Crystals that contain lithium: shear modulus, longitudinal speed of sound and transverse speed of sound

This table contains 17 crystals that contain lithium with their shear modulus, longitudinal speed of sound and transverse speed of sound, calculated with SevenNet-0 in SevenNet. The mean atomic mass is not a calculated result. It follows from the chemical formula.

```
crystal	mean atomic mass (u)	shear modulus (GPa)	longitudinal speed of sound (km/s)	transverse speed of sound (km/s)
LiAlSiGeO6 (C2)	23.1	59.6	7.4	4.05
Li3SbO4 (I4/mmm)	25.8	69.2	6.2	3.94
LiYTi2O6 (Pmn2_1)	28.8	57.1	6.9	3.65
Li7AgO4 (Cm)	18.4	36.7	6.0	3.41
Li3AlGa2SO5 (P1)	24.9	41.3	6.3	3.18
Na3LiTa4O12 (R32)	49.6	66.7	5.6	3.11
Li3AlGa2S6 (C2/m)	31.6	29.1	5.3	3.03
LiHfFeO4 (I-4m2)	43.6	55.8	5.8	3.00
Li2Ga2SO3 (Pc)	29.2	30.1	5.2	2.87
LiZnF3 (Pnma)	25.9	30.8	5.4	2.78
Li8H6BrClO6 (Pm)	12.4	10.7	4.3	2.49
NaLiH4Cl2O2 (Cmcm)	13.7	10.3	4.4	2.43
Li4Mg2Sn2SeS7 (P1)	38.6	14.3	4.3	2.28
LiAgO (I4/mmm)	43.6	21.4	3.9	2.03
LiSbF4 (R-3m)	34.1	16.5	3.9	1.96
Li3Cu (Cu3Au type)	21.1	7.3	4.1	1.78
Cs2LiLaF6 (Fm-3m)	52.6	9.2	3.1	1.41
```

The data show a general tendency for transverse speed of sound to increase as longitudinal speed of sound increases. Li3Cu and LiAgO do not follow this tendency. The longitudinal speed of sound of Li3Cu is higher (4.1 km/s vs. 3.9 km/s), yet its transverse speed of sound is lower than that of LiAgO (1.78 km/s vs. 2.03 km/s). The highest transverse speed of sound in the table is that of LiAlSiGeO6 (4.05 km/s), the lowest that of Cs2LiLaF6 (1.41 km/s). These calculations do not show whether all of these crystals can be made. Some exist only on paper.